### Elastic constant C12 and minimum optical phonon frequency across crystals that contain scandium

The values below are calculated with SevenNet-l3i5 in SevenNet 0.13.0 and cover the elastic constant C12 and minimum optical phonon frequency of 10 crystals that contain scandium.

| crystal | C12 (GPa) | min. optical phonon at Γ (cm⁻¹) |
|---|---|---|
| YSc2AlO6 (P-6m2) | 179.4 | -133.92 |
| Y4MgScFe2 (R-3m) | 26.4 | -35.53 |
| ScZn4InO7 (P6_3/mmc) | 126.0 | 27.20 |
| LuScBi2O6 (P3m1) | 155.6 | 43.58 |
| LaSc2BiO6 (P3m1) | 140.5 | 47.34 |
| Sc2AlSb3 (P-6m2) | 43.1 | 51.85 |
| Sc2GaInO6 (P-3m1) | 181.2 | 59.58 |
| Ho3ScN4 (Pm-3m) | 93.8 | 86.84 |
| ScTaO4 (I-4m2) | 100.2 | 108.51 |
| ScInN2 (P4/mmm) | 106.8 | 147.79 |

We find no clear connection between the minimum optical phonon frequency and the elastic constant C12 of these crystals. The 6 crystals that contain oxygen have a mean elastic constant C12 of 147.2 GPa, and the others one of 67.5 GPa. Sc2GaInO6 has the highest elastic constant C12 in the table (181.2 GPa), and Y4MgScFe2 has the lowest elastic constant C12 (26.4 GPa). A negative frequency in this table stands for an imaginary mode and indicates that the crystal is not stable in the structure considered.